**Calculated effective hole mass, effective electron mass and volume per atom of crystals of four elements**

The effective hole mass, effective electron mass and volume per atom of 11 crystals of four elements are listed below. They were computed with VASP, using PBEsol.

\begin{tabular}{lrrr}
\hline
crystal & hole mass (mₑ) & electron mass (mₑ) & volume per atom (Å³) \\
\hline
NaLaMg4Bi4 (P2/m) & 0.16 & 0.173 & 30.07 \\
CsLuCdSe3 (Cmcm) & 0.43 & 0.213 & 29.94 \\
ScAl2InS6 (R3) & 1.00 & 0.881 & 19.11 \\
ScTlSeS (R3m) & 0.25 & 1.075 & 23.62 \\
CaMgPb2P4 (P222\_1) & 0.29 & 0.121 & 28.29 \\
Al3GaAs3P (R3m) & 0.21 & 0.330 & 22.23 \\
Mg4TeSe2S (Pm) & 0.51 & 0.198 & 26.75 \\
BaTaNO2 (P4mm) & 0.49 & 0.453 & 13.89 \\
MgSiAsP (I2\_12\_12\_1) & 0.27 & 0.340 & 21.98 \\
HfTi3Ni4Si4 (P-43m) & 1.05 & 0.774 & 14.41 \\
La2AlGaO6 (I4/m) & 1.22 & 0.592 & 11.21 \\
\hline
\end{tabular}

Of all crystals in the table, NaLaMg4Bi4 has the largest volume per atom, at 30.07 Å³. The smallest volume per atom belongs to La2AlGaO6, at 11.21 Å³. As a tendency, the volume per atom is smaller in crystals whose effective electron mass is larger. This does not hold for every pair.

ScTlSeS and BaTaNO2 go against this tendency. The effective electron mass of ScTlSeS is larger, 1.075 mₑ against 0.453 mₑ. Yet its volume per atom is larger, 23.62 Å³ against 13.89 Å³. Likewise, ScAl2InS6 has a larger effective electron mass than La2AlGaO6 (0.881 mₑ and 0.592 mₑ). Its volume per atom does not follow. It is larger, with 19.11 Å³ for ScAl2InS6 and 11.21 Å³ for La2AlGaO6. If only the 4 crystals that contain magnesium are counted, the mean volume per atom is 26.77 Å³. The other crystals give a mean of 19.20 Å³.